Calculated elastic constant C12, Debye temperature and maximum zone-centre phonon frequency without LO shift of crystals that contain tantalum

Listed below are 9 crystals that contain tantalum with their elastic constant C12, Debye temperature and maximum zone-centre phonon frequency without LO shift, calculated in UPET 0.3.1 at the PET-OMAD-S level.

| crystal | C12 (GPa) | elastic Debye temperature (K) | max. phonon at Γ, no LO shift (cm⁻¹) |
|---|---|---|---|
| Ta3Au (Pm-3n) | 113.6 | 253 | 230.6 |
| TaMo (P4/nmm) | 157.3 | 293 | 253.1 |
| HfTaN (P4/nmm) | 188.7 | 305 | 494.1 |
| TaNbP2 (R-3m) | 131.2 | 334 | 383.2 |
| TaRuWMo (F-43m) | 208.1 | 347 | 234.5 |
| Ta3Ga2 (P4/mbm) | 133.8 | 354 | 304.9 |
| TaNbC2 (R3m) | 177.5 | 374 | 654.5 |
| TaNb2MoC2 (P3m1) | 115.5 | 400 | 659.2 |
| TaAlSiC (R3m) | 117.3 | 459 | 628.8 |

- The maximum zone-centre phonon frequency without LO shift is highest for TaNb2MoC2, at 659.2 cm⁻¹, and lowest for Ta3Au, at 230.6 cm⁻¹.
- The maximum zone-centre phonon frequency without LO shift and the Debye temperature tend to rise together: where the maximum zone-centre phonon frequency without LO shift is higher, the Debye temperature is mostly higher as well.
- HfTaN and TaRuWMo depart from this tendency. The maximum zone-centre phonon frequency without LO shift of HfTaN is higher (494.1 cm⁻¹ against 234.5 cm⁻¹), but its Debye temperature is lower (305 K against 347 K).
- A similar maximum zone-centre phonon frequency without LO shift does not imply a similar Debye temperature: Ta3Au has 230.6 cm⁻¹ and 253 K, TaRuWMo has 234.5 cm⁻¹ and 347 K.